The table below lists elastic constant C33 and volume per atom for 17 crystals of space group R3m, calculated with PET-OMAD-S+D3(BJ) in UPET.

```
crystal      C33 (GPa)  volume per atom (Å³)
Sc2AlGa2N5         492                 9.664
AlInO3             325                10.768
Sc2AlIn2N5         409                10.886
Ga6InN7            364                11.733
YSc2In2N5          350                12.021
WPBr                78                18.062
Zn7Se3S4           135                19.917
Zn5TeS4            134                20.198
Zn2PBr              55                21.964
AsPTe2Se            67                22.981
MgZnSe2             98                23.426
Al4SbAs3           129                23.624
Mg5TeS4             84                23.652
Al7Sb2As5          128                23.827
Zn4CdTe2Se3        108                24.741
BiSb3Te2Se4         63                26.837
In7Sb2As5           99                29.010
```

The highest elastic constant C33 in the table is that of Sc2AlGa2N5, at 492 GPa, and the lowest is that of Zn2PBr, at 55 GPa. The data indicate that a smaller volume per atom is usually found alongside a higher elastic constant C33. An exception is found in Al4SbAs3 and WPBr: the elastic constant C33 of Al4SbAs3 is higher (129 GPa against 78 GPa), but its volume per atom of 23.624 Å³ is larger than the 18.062 Å³ of WPBr. A further exception concerns Zn4CdTe2Se3 and Zn2PBr. Zn4CdTe2Se3 has the higher elastic constant C33 of the two (108 GPa against 55 GPa), yet its volume per atom is larger than that of Zn2PBr (24.741 Å³ against 21.964 Å³). The 4 crystals that contain nitrogen have a mean elastic constant C33 of 404 GPa. The others have a mean of 116 GPa.